**Zinc interstitials in crystals that contain sulfur and their gap between filled and empty levels and maximum shift of a host atom**

This table collects calculated gap between filled and empty levels and maximum shift of a host atom for 6 zinc interstitials in crystals that contain sulfur, obtained with PBEsol as implemented in the unnamed plane-wave code.

```
crystal      crystal structure                                                                      defect  gap between filled and empty levels (eV)  max. shift of a host atom (Å)
ZnCd3S4                  P-42m  Zn interstitial, −0.5% biaxial strain in the (001) plane, cell of 33 atoms                                      0.93                            0.2
Zn5Cd5Te8S2                 Cm                                           Zn interstitial, cell of 41 atoms                                      0.68                            1.2
Zn2SeS                    P3m1                                           Zn interstitial, cell of 37 atoms                                      0.41                            0.1
ZnS                     P6_3mc                                           Zn interstitial, cell of 33 atoms                                      0.15                            0.3
Zn6Se5S                   P3m1                                           Zn interstitial, cell of 49 atoms                                      0.00                            0.3
Zn5Be2Se3S4                R3m                                           Zn interstitial, cell of 57 atoms                                      0.00                            0.2
```

Split by whether they contain selenium, the crystals give mean values of gap between filled and empty levels of 0.14 eV for the 3 that do and 0.59 eV for those that do not. Sorting the entries by gap between filled and empty levels gives no recognizable pattern in the maximum shift of a host atom.